For 13 crystals with the spinel structure the lattice parameter a and isotopically pure lattice thermal conductivity at 300 K were computed with PET-MAD-S 1.6, using UPET, and the results are listed below.

\begin{tabular}{lrr}
\hline
crystal & a (Å) & lattice thermal conductivity at 300 K, single isotopes (W/(m K)) \\
\hline
Mg2SiO4 & 8.06 & 31 \\
MgAl2O4 & 8.08 & 34 \\
Mg2GeO4 & 8.25 & 34 \\
MgGa2O4 & 8.34 & 21 \\
MgRh2O4 & 8.55 & 53 \\
MgIn2O4 & 8.94 & 25 \\
In2CdO4 & 9.19 & 13 \\
CaIn2O4 & 9.27 & 14 \\
MgAl2S4 & 10.19 & 10 \\
ZnIn2S4 & 10.63 & 6 \\
MgAl2Se4 & 10.75 & 8 \\
MgIn2S4 & 10.80 & 6 \\
In2CdS4 & 10.91 & 4 \\
\hline
\end{tabular}

Crystals with a higher isotopically pure lattice thermal conductivity at 300 K tend to have a smaller lattice parameter a, though this is a tendency rather than a strict rule. MgRh2O4 and Mg2SiO4 are a case where the trend breaks. Although MgRh2O4 has the higher isotopically pure lattice thermal conductivity at 300 K, at 53 W/(m K) versus 31 W/(m K), its lattice parameter a is larger, at 8.55 Å versus 8.06 Å. The mean lattice parameter a is 8.59 Å for the 8 crystals that contain oxygen and 10.66 Å for all the others.